Crystals that contain oxygen and their calculated minimum optical phonon frequency and density

We used SevenNet 0.13.0 with SevenNet-l3i5 to calculate the minimum optical phonon frequency and density of 10 crystals that contain oxygen, and the table summarizes what came out.

| crystal | structure | min. optical phonon at Γ (cm⁻¹) | density (g/cm³) |
|---|---|---|---|
| WSnO5 | Pm | -41.96 | 6.3 |
| LaLuAl2O6 | R32 | -121.61 | 7.2 |
| AlRuBi2O6 | P4/mmm | -164.28 | 9.0 |
| Ti2GePbO6 | P4/mmm | -240.59 | 6.5 |
| BaSrYTaO6 | F-43m | -144.55 | 6.4 |
| Hf2TaVO8 | P2/m | -93.61 | 8.2 |
| TiO2 | P4_2/nmc | 96.80 | 4.4 |
| Al2O3 | R3m | 215.67 | 3.6 |
| KYNb2O6 | I-42m | -144.20 | 5.2 |
| SrHgO2 | R-3m | 86.86 | 6.3 |

The minimum optical phonon frequency tends to run against the density, being lower for most crystals whose density is higher. Hf2TaVO8 and BaSrYTaO6 go against this tendency: with a density of 8.2 g/cm³, Hf2TaVO8 exceeds BaSrYTaO6 (6.4 g/cm³) in this respect, yet its minimum optical phonon frequency, -93.61 cm⁻¹, is higher than that of BaSrYTaO6, -144.55 cm⁻¹. The minimum optical phonon frequency is highest for Al2O3 (215.67 cm⁻¹) and lowest for Ti2GePbO6 (-240.59 cm⁻¹). A similar density, 6.4 g/cm³ for BaSrYTaO6 and 6.3 g/cm³ for SrHgO2, does not mean a similar minimum optical phonon frequency here: the values are -144.55 cm⁻¹ and 86.86 cm⁻¹. The table lists phonon frequencies, where a negative value marks an imaginary mode. Such a mode shows that the structure as given is not stable.